Films that contain magnesium: electron affinity, minimum direct gap and ionisation energy

Each row is one of 12 films that contain magnesium. The columns give the electron affinity, minimum direct gap and ionisation energy. These are calculated values, obtained with HSE06@PBE in GPAW. Structure relaxation was done with r2SCAN prior to the calculations listed here.

| crystal | crystal structure | film | electron affinity (eV) | minimum direct gap (eV) | ionisation energy (eV) |
|---|---|---|---|---|---|
| MgPbSeS(11-20) | P-6m2 | 5.9 Å | 4.1 | 1.2 | 5.32 |
| MgHg2Te3(100) | I-4m2 | 6.9 Å | 3.8 | 1.7 | 5.48 |
| MgSnAs2(110) | I-42d | 8.6 Å | 4.0 | 1.7 | 5.54 |
| LiMgAs(110) | half-Heusler | 11.0 Å | 2.9 | 2.1 | 4.96 |
| MgAl2C2(10-11) | P-3m1 | 5.2 Å | 2.1 | 2.3 | 4.07 |
| MgPbSe2(11-20) | R-3m | 8.1 Å | 3.2 | 2.5 | 5.55 |
| MgBeHgS3(11-20) | P3m1 | 7.7 Å | 3.5 | 2.9 | 6.45 |
| MgCd2S3(100) | Pmn2_1 | 8.2 Å | 3.8 | 3.1 | 6.86 |
| MgZnSeS(11-20) | P3m1 | 10.0 Å | 3.2 | 3.5 | 6.68 |
| MgSe(110) | zinc blende | 6.3 Å | 3.0 | 3.7 | 6.53 |
| MgCdSeS(11-20) | P3m1 | 4.2 Å | 3.3 | 3.7 | 7.02 |
| MgTaNbO6(100) | P-42_1m | 9.5 Å | 4.3 | 4.8 | 9.14 |

The table shows a trend. Where the ionisation energy is higher, the minimum direct gap is mostly larger. MgHg2Te3(100) is an exception. Its ionisation energy is higher than that of MgAl2C2(10-11) (5.48 eV against 4.07 eV). Yet its minimum direct gap is smaller: 1.7 eV against 2.3 eV. MgCd2S3(100) and MgSe(110) are another exception. MgCd2S3(100) has the higher ionisation energy (6.86 eV against 6.53 eV), but its minimum direct gap is smaller: 3.1 eV against 3.7 eV. The minimum direct gap is largest for MgTaNbO6(100) and smallest for MgPbSeS(11-20). The values are 4.8 eV and 1.2 eV.